The table below lists the elastic constant C44, elastic constant C12 and elastic constant C33 of 8 crystals that contain nitrogen, calculated with PBE in CP2K. The mean atomic mass is determined by the formula of each crystal and is therefore independent of the calculations.

```
crystal           C44 (GPa)  C12 (GPa)  mean atomic mass (u)  C33 (GPa)
TaN (WC type)         235.8     196.86                  97.5        829
YGaN2 (R3m)            11.5      77.64                  46.7        250
TaNbN2 (P-6m2)        226.9     200.70                  75.5        798
ScAlN2 (P3m1)          70.0     112.00                  25.0        190
Ta2NbN3 (P-6)         179.8     199.32                  82.8        630
InAlN2 (P3m1)          61.7      96.27                  42.5        316
GaIn2Sb2N (P3m1)       19.9      33.97                  92.8         95
YGa2InN4 (P-42m)       60.1     111.75                  49.9        192
```

With an elastic constant C33 of 829 GPa, TaN stands at the top of the set. GaIn2Sb2N stands at the bottom, with 95 GPa. In the majority of cases, the crystals of higher elastic constant C44 are also those of higher elastic constant C33. ScAlN2 and YGaN2 go against this tendency. ScAlN2 has the higher elastic constant C44 of the two (70.0 GPa against 11.5 GPa). Yet its elastic constant C33 is lower: 190 GPa against 250 GPa. Crystals that contain tantalum, 3 in number, show a mean elastic constant C33 of 752 GPa, while the others show 209 GPa.